Listed here are 13 crystals that contain tantalum with their minimum direct gaps. These are calculated values, obtained with r2SCAN in GPAW, not measurements. The mean atomic mass needs no calculation of this kind, since it is fixed by the formula of each crystal.

| crystal | structure | mean atomic mass (u) | minimum direct gap (eV) |
|---|---|---|---|
| Mg4Ta2O9 | P-3c1 | 40 | 4.8 |
| Ba2TaBiO6 | C2/m | 76 | 2.8 |
| Ta2Se5 | C2/c | 108 | 0.3 |
| K2TaNbO6 | R3m | 45 | 2.6 |
| TaBiO4 | Cmmm | 76 | 2.1 |
| Ta2O5 | I4/mmm | 63 | 2.1 |
| TaVBi2O8 | P2/c | 65 | 2.9 |
| TaRhO4 | I4_1md | 58 | 1.3 |
| Ta3NbO10 | Cm | 57 | 2.4 |
| TaNbAl2O8 | Pnc2 | 38 | 3.5 |
| TaNbO5 | Pmm2 | 51 | 3.0 |
| La2TaNbO8 | C2 | 57 | 4.5 |
| TaCuS3 | Pnma | 68 | 0.7 |

Broadly, the minimum direct gap moves against the mean atomic mass: a higher mean atomic mass mostly goes with a smaller minimum direct gap. One exception is Ba2TaBiO6. Its mean atomic mass is higher than that of TaRhO4 (76 u against 58 u), yet its minimum direct gap is larger (2.8 eV against 1.3 eV). Among these crystals the minimum direct gap is largest for Mg4Ta2O9 and smallest for Ta2Se5, with values of 4.8 eV and 0.3 eV.